Here are 8 crystals of space group Cc that contain nitrogen, each with its minimum direct gap, lattice parameter c, formation energy and density. The numbers come from calculations with PBE, run in the unnamed plane-wave code.

<table>
<tr><th>crystal</th><th>minimum direct gap (eV)</th><th>c (Å)</th><th>formation energy (eV/atom)</th><th>density (g/cm³)</th></tr>
<tr><td>Si2PbN4</td><td>1.0</td><td>5.9059</td><td>-0.07</td><td>6.3</td></tr>
<tr><td>ZrSi2N4</td><td>2.0</td><td>5.7453</td><td>-1.04</td><td>4.4</td></tr>
<tr><td>Si2GeN4</td><td>3.3</td><td>5.7243</td><td>-0.61</td><td>4.2</td></tr>
<tr><td>Ge3Sn3N8</td><td>1.0</td><td>6.3404</td><td>0.20</td><td>5.5</td></tr>
<tr><td>ZrTiN2O</td><td>1.8</td><td>5.7548</td><td>-1.95</td><td>5.2</td></tr>
<tr><td>HfSi2N4</td><td>2.0</td><td>5.7252</td><td>-1.05</td><td>6.3</td></tr>
<tr><td>Si3Ge3N8</td><td>3.1</td><td>5.8249</td><td>-0.52</td><td>4.2</td></tr>
<tr><td>TaAlN2O</td><td>3.1</td><td>5.4536</td><td>-1.60</td><td>5.1</td></tr>
</table>

The lattice parameter c is largest for Ge3Sn3N8 (6.3404 Å) and smallest for TaAlN2O (5.4536 Å). The lattice parameter c and the minimum direct gap mostly pull in opposite directions. A larger lattice parameter c usually comes with a smaller minimum direct gap. Si3Ge3N8 and ZrSi2N4 go against this tendency. Si3Ge3N8 has the larger lattice parameter c, 5.8249 Å against 5.7453 Å. Yet its minimum direct gap is larger, 3.1 eV against 2.0 eV. Crystals that contain germanium number 3 here. They have a mean lattice parameter c of 5.9632 Å, while the others have one of 5.7170 Å. The lattice parameter c of Si2GeN4 is 5.7243 Å, and that of HfSi2N4 is 5.7252 Å. These are nearly the same. The minimum direct gap, 3.3 eV against 2.0 eV, is clearly not.